Using UPET with PET-OMat-S, the mean nearest-neighbour distance and surface energy were calculated for 11 films with (11-20) faces, and the results are collected in the table below.

```
crystal	crystal structure	film	mean nearest-neighbour distance (Å)	surface energy (J/m²)
MoC(11-20)	WC type	5.8 Å	2.083	3.4
Zr2Hf2C3N(11-20)	R-3m	4.9 Å	2.237	3.3
TiN(11-20)	WC type	5.7 Å	1.999	2.1
FePd(11-20)	R-3m	5.4 Å	2.515	1.7
NbGe2(11-20)	P6_222	8.2 Å	2.647	1.4
HfGa(11-20)	WC type	7.8 Å	2.806	1.3
AlCu(11-20)	WC type	4.1 Å	2.471	1.3
IrRuSi4(11-20)	R-3m	6.0 Å	2.407	1.3
TaSi2C3(11-20)	P3m1	7.0 Å	1.798	1.2
ScAlP2(11-20)	P3m1	4.0 Å	2.358	0.7
GaBP2(11-20)	R3m	7.1 Å	2.048	0.6
```

Comparing the mean nearest-neighbour distance with the surface energy does not show a clear pattern in this table. A mean surface energy of 2.6 J/m² is found for the 3 crystals that contain carbon, while the other crystals have a mean of 1.3 J/m². Although the mean nearest-neighbour distance of MoC(11-20) (2.083 Å) is almost equal to that of GaBP2(11-20) (2.048 Å), the surface energy differs clearly: 3.4 J/m² against 0.6 J/m². The highest surface energy is found for MoC(11-20) and the lowest for GaBP2(11-20), with values of 3.4 J/m² and 0.6 J/m².